# Worked example: minimum direct gap, volume per atom and formation energy of crystals that contain aluminium

The table lists the minimum direct gap, volume per atom and formation energy of 9 crystals that contain aluminium. All values were calculated with r2SCAN+SOC in the unnamed plane-wave code.

```
crystal      structure  minimum direct gap (eV)  volume per atom (Å³)  formation energy (eV/atom)
GaAlN2          P4/mmm                    2.909                 8.834                     -0.7851
Ga3AlN4           P3m1                    2.799                11.132                     -0.8931
TiAl2Ru          F-43m                    0.609                14.307                     -0.6358
Al3AgAs2Se2      P-4m2                    1.602                23.792                     -0.6670
Al2Ru             Fddd                    1.321                13.744                     -0.7705
ScAl2BN4          P3m1                    2.753                10.307                     -1.2251
GaAlAs2           P3m1                    1.105                22.828                     -0.5358
Al2GaSb2As          Cm                    1.210                26.959                     -0.3442
GaAlN2            P3m1                    3.391                10.895                     -1.1360
```

Of all the crystals, Al2GaSb2As has the largest volume per atom. It is 26.959 Å³. At the other end stands GaAlN2 (P4/mmm), with 8.834 Å³. Crystals with a higher formation energy mostly have a larger volume per atom as well. The trend has exceptions. One is GaAlN2 (P4/mmm). Its formation energy is -0.7851 eV/atom, above the -1.1360 eV/atom of GaAlN2 (P3m1). But its volume per atom, 8.834 Å³, is smaller than the 10.895 Å³ of GaAlN2 (P3m1). On average, the volume per atom is 24.526 Å³ for the crystals that contain arsenic, of which there are 3. It is 11.537 Å³ for the rest.